C-axis phonon-limited resistivity at 300 K and elastic constant C13 calculated for crystals of two elements

We consider 11 crystals of two elements. Their c-axis phonon-limited resistivity at 300 K and elastic constant C13 were calculated at the PBEsol level with the unnamed code and are listed in the table.

| crystal | c-axis phonon-limited resistivity at 300 K (μΩ cm) | C13 (GPa) |
|---|---|---|
| CuAg3 (I4/mmm) | 1.99 | 114 |
| CoSn (P6/mmm) | 3.78 | 74 |
| WSi2 (I4/mmm) | 8.31 | 100 |
| HfH2 (I4/mmm) | 11.69 | 123 |
| CuRu3 (P-6m2) | 13.29 | 159 |
| TiMo2 (CdI2 type) | 13.96 | 180 |
| V3Mo (P4/mmm) | 17.95 | 167 |
| Ta2Nb3 (R-3m) | 19.96 | 160 |
| PtSb (NiAs type) | 20.64 | 104 |
| NiW (P4/mmm) | 20.84 | 223 |
| CuPd3 (I4/mmm) | 22.61 | 169 |

In general, the c-axis phonon-limited resistivity at 300 K is higher where the elastic constant C13 is higher, with some exceptions. Compared with PtSb, CuRu3 has a higher elastic constant C13 (159 GPa versus 104 GPa) but a c-axis phonon-limited resistivity at 300 K that is lower (13.29 μΩ cm versus 20.64 μΩ cm), contrary to the general tendency.